Summary of band gap and ionisation energy across sheets that contain selenium

Calculated band gap and ionisation energy for 8 sheets that contain selenium are tabulated here. Method: MS2, program: GPAW 26.7.0. These calculations use structures previously relaxed with rev-vdW-DF2.

| crystal | form | band gap (eV) | ionisation energy (eV) |
|---|---|---|---|
| MoSe2 | single layer | 1.50 | 5.464 |
| WSe2 | 2 layers | 1.45 | 5.180 |
| GeSnSe2 | single layer | 0.84 | 4.824 |
| Ge2SeS | 2 layers | 1.31 | 4.779 |
| SnSe | 3 layers | 0.81 | 4.465 |
| Pb2TeSe | single layer | 0.92 | 4.424 |
| Ge2TeSe | single layer | 0.62 | 4.345 |
| Sn2TeSe | single layer | 0.38 | 4.051 |

The band gap and the ionisation energy tend to rise together, with some exceptions. The comparison between Ge2SeS and GeSnSe2 breaks the pattern. The band gap is 1.31 eV for Ge2SeS and 0.84 eV for GeSnSe2, but the ionisation energy of Ge2SeS, 4.779 eV, is lower than the 4.824 eV found for GeSnSe2. The band gap spans 0.38 eV (Sn2TeSe) to 1.50 eV (MoSe2). Averaged over the 3 crystals that contain tellurium, the band gap is 0.64 eV, against 1.18 eV for the remaining ones.